### Crystals that contain nitrogen: minimum direct gap and effective electron mass

Calculated with LDA in ABINIT 10.8.3, the minimum direct gap and effective electron mass of 6 crystals that contain nitrogen are collected in the table below. The crystal structures had been relaxed with r2SCAN before these calculations. Mean atomic masses in the table follow directly from the formulas and are not results of the calculations.

| crystal | structure | minimum direct gap (eV) | mean atomic mass (u) | electron mass (mₑ) |
|---|---|---|---|---|
| YIn5N6 | P-3m1 | 0.418 | 62.25 | 0.09 |
| ScInN2 | P4/mmm | 0.729 | 46.95 | 0.10 |
| Al2GaInN4 | Pm | 1.726 | 36.82 | 0.21 |
| YGa2BN4 | P3m1 | 1.782 | 36.90 | 0.24 |
| YGa5N6 | P-3m1 | 0.705 | 43.46 | 0.24 |
| RbN3 | P4/mmm | 3.599 | 31.87 | 0.61 |

In general, a higher mean atomic mass goes with a smaller minimum direct gap in this table. With a mean atomic mass of 46.95 u, ScInN2 exceeds YGa5N6 (43.46 u) in this respect, yet the minimum direct gap of ScInN2, 0.729 eV, is larger than that of YGa5N6, 0.705 eV. The largest minimum direct gap in the table belongs to RbN3 (3.599 eV), the smallest to YIn5N6 (0.418 eV). Of the entries, 3 contain indium, and their mean minimum direct gap is 0.958 eV, compared with 2.029 eV for the remaining crystals.